# Calculated maximum atomic spin moment and mean nearest-neighbour distance for crystals that contain oxygen

The numbers in this table are calculated, not measured: maximum atomic spin moment and mean nearest-neighbour distance for 8 crystals that contain oxygen, from PBE runs in VASP. Mean atomic mass comes straight from the formula, not from the calculations.

| crystal | structure | max. spin moment of an atom (μB) | mean nearest-neighbour distance (Å) | mean atomic mass (u) |
|---|---|---|---|---|
| Gd2Sn2O7 | Fd-3m | 6.8 | 2.1416 | 60.36 |
| CaEuHfTiO6 | F-43m | 6.6 | 2.1439 | 51.44 |
| GdAlO3 | cubic perovskite | 6.8 | 2.0233 | 46.45 |
| GdAlO3 | C2/m | 6.8 | 1.9876 | 46.45 |
| CoSbO3 | P4mm | 2.8 | 1.9465 | 45.74 |
| Ti2NbSnO8 | Imm2 | 0.1 | 1.9971 | 36.28 |
| LiFeSnO4 | I-4m2 | 3.8 | 2.0464 | 35.07 |
| TiNiO3 | R3c | 1.4 | 1.9074 | 30.91 |

The 3 crystals that contain gadolinium have a mean maximum atomic spin moment of 6.8 μB. For the others the mean is 2.9 μB. On the whole, crystals with a larger maximum atomic spin moment also have a higher mean atomic mass, though not every pair follows this. GdAlO3 (cubic perovskite) and CaEuHfTiO6 don't fit this. The maximum atomic spin moment of GdAlO3 (cubic perovskite) is larger (6.8 μB vs. 6.6 μB), but its mean atomic mass of 46.45 u is lower than the 51.44 u of CaEuHfTiO6.